For this report, 20 crystals that contain fluorine were studied. Their volume per atom and band gap, as calculated with r2SCAN+D3(BJ) in GPAW 26.7.0, are shown in the table. The mean atomic mass in the table is not a result of the calculations. It follows directly from the formula of each crystal.

```
crystal                    mean atomic mass (u)  volume per atom (Å³)  band gap (eV)
LiHF2 (R-3m)                               11.5                   8.3           9.13
AlF3 (ReO3 type)                           21.0                  11.8           8.58
KMgF3 (cubic perovskite)                   24.1                  12.5           8.40
RbMgF3 (cubic perovskite)                  33.4                  13.3           8.40
CaF2 (fluorite)                            26.0                  13.3           8.06
LiBiF4 (R-3m)                              48.7                  13.5           4.75
AgF2 (Pbca)                                48.6                  13.7           0.00
CsMgF3 (cubic perovskite)                  42.8                  14.6           8.06
AuPF4 (Cmmm)                               50.7                  15.3           0.00
BrF3 (Cmc2_1)                              34.2                  15.7           2.63
AuF (I4/mmm)                              108.0                  15.7           0.00
AuAsF4 (Cmmm)                              58.0                  16.2           0.82
RbKCd2F6 (Fm-3m)                           46.3                  16.9           3.82
RbCdF3 (cubic perovskite)                  51.0                  17.0           3.88
HgF (rock salt)                           109.8                  17.5           0.00
AuSbF4 (Cmmm)                              65.8                  18.0           0.76
AuBiF4 (Cmmm)                              80.3                  18.8           0.72
CsNaF2 (P4/mmm)                            48.5                  21.8           4.66
SrBiS2F (P4/nmm)                           75.9                  22.6           0.97
CsPbIF2 (P4/mmm)                          101.0                  31.9           2.35
```

Crystals with a larger volume per atom mostly have a higher mean atomic mass as well, although this is a tendency and not a strict rule. CsNaF2 departs from this tendency: its volume per atom is larger than that of AuF (21.8 Å³ against 15.7 Å³), yet its mean atomic mass is lower (48.5 u against 108.0 u). Taking only the 3 crystals that contain caesium, the mean volume per atom comes out as 22.8 Å³, compared with 15.3 Å³ for the remaining ones. Of the crystals in the table, CsPbIF2 has the largest volume per atom, at 31.9 Å³, and LiHF2 has the smallest volume per atom, at 8.3 Å³.